Below, 6 crystals that contain phosphorus are listed together with their Fermi velocity, density of states near the Fermi level and maximum atomic spin moment. All values were computed in VASP with PBE. The calculations were performed on structures relaxed beforehand with PBEsol.

| crystal | structure | mean Fermi velocity (×10⁵ m/s) | DOS within 0.2 eV of the Fermi level (states/eV per atom) | max. spin moment of an atom (μB) |
|---|---|---|---|---|
| VNiP | half-Heusler | 1.807 | 0.854 | 1.5 |
| Mn2PI | R-3m | 2.532 | 0.673 | 2.6 |
| Mn2PBr | R-3m | 2.610 | 0.615 | 2.7 |
| Mn2PCl | R-3m | 2.762 | 0.576 | 2.8 |
| MnCrAsP | P3m1 | 3.010 | 0.780 | 2.2 |
| CrFeAsP | P3m1 | 3.287 | 0.594 | 2.2 |

A larger maximum atomic spin moment is, for most entries, accompanied by a lower density of states near the Fermi level. One exception concerns Mn2PI and CrFeAsP. The maximum atomic spin moment is larger for Mn2PI (2.6 μB) than for CrFeAsP (2.2 μB), whereas the density of states near the Fermi level is higher for Mn2PI (0.673 states/eV per atom) than for CrFeAsP (0.594 states/eV per atom).

In the series Mn2PCl 2.8 μB, Mn2PBr 2.7 μB, Mn2PI 2.6 μB, in which a single element is replaced by those below it in the same group, the maximum atomic spin moment decreases at every step. Among these crystals, Mn2PCl has the largest maximum atomic spin moment (2.8 μB) and VNiP the smallest maximum atomic spin moment (1.5 μB).